This table holds the work function and layer spacing of 10 sheets that contain zirconium. The numbers come from LDA calculations run in CP2K.

\begin{tabular}{lrrr}
\hline
crystal & form & work function (eV) & layer spacing (Å) \\
\hline
ZrTiBr2 & parallel, Br over Ti & 4.329 & 9.208 \\
ZrCl & parallel, Cl over Zr & 4.064 & 8.638 \\
ZrTe5 & 3 layers & 4.692 & 7.209 \\
ZrTe2 & 3 layers & 5.141 & 6.606 \\
ZrTiTe4 & 2 layers & 5.144 & 6.538 \\
ZrTeSe & 3 layers & 5.172 & 6.366 \\
ZrSnSe4 & 2 layers & 5.968 & 6.012 \\
ZrTiSe4 & 3 layers & 5.535 & 5.944 \\
ZrMoS4 & 2 layers & 6.371 & 5.865 \\
ZrSnS4 & 3 layers & 6.458 & 5.612 \\
\hline
\end{tabular}

ZrSnS4 has the smallest layer spacing of all entries. ZrTiBr2 has the largest layer spacing. Compare the layer spacing and work function columns. Mostly, where the layer spacing is larger, the work function is smaller. Take ZrTiBr2 and ZrCl. The layer spacing of ZrTiBr2 is larger (9.208 Å vs. 8.638 Å), but its work function is larger (4.329 eV vs. 4.064 eV). This goes against the trend.